Results for crystals of space group Fm-3m that contain indium: mean nearest-neighbour distance, elastic constant C11 and density of states near the Fermi level

Listed below are 6 crystals of space group Fm-3m that contain indium together with their mean nearest-neighbour distance, elastic constant C11 and density of states near the Fermi level, as calculated with PBEsol using VASP. The mean atomic mass in the table is not a calculated result but follows directly from the chemical formula.

```
crystal  mean atomic mass (u)  mean nearest-neighbour distance (Å)  C11 (GPa)  DOS within 0.2 eV of the Fermi level (states/eV per atom)
InAu3                  176.43                                 2.86     130.93                                                       0.28
InAg3                  109.61                                 2.85     101.23                                                       0.26
Li3In                   33.91                                 2.85      34.90                                                       0.39
InW3                   166.58                                 2.79     256.42                                                       0.78
InMo3                  100.67                                 2.77     237.21                                                       0.81
In2Ni6C                 65.98                                 2.06     236.89                                                       0.66
```

The table shows a tendency for the density of states near the Fermi level to be higher in crystals whose elastic constant C11 is higher. The comparison of InAu3 with Li3In departs from the trend: the elastic constant C11 is 130.93 GPa for InAu3 and 34.90 GPa for Li3In, but the density of states near the Fermi level is 0.28 states/eV per atom and 0.39 states/eV per atom, so InAu3 has the lower value. Of all entries, InW3 shows the highest elastic constant C11 and Li3In the lowest, with values of 256.42 GPa and 34.90 GPa.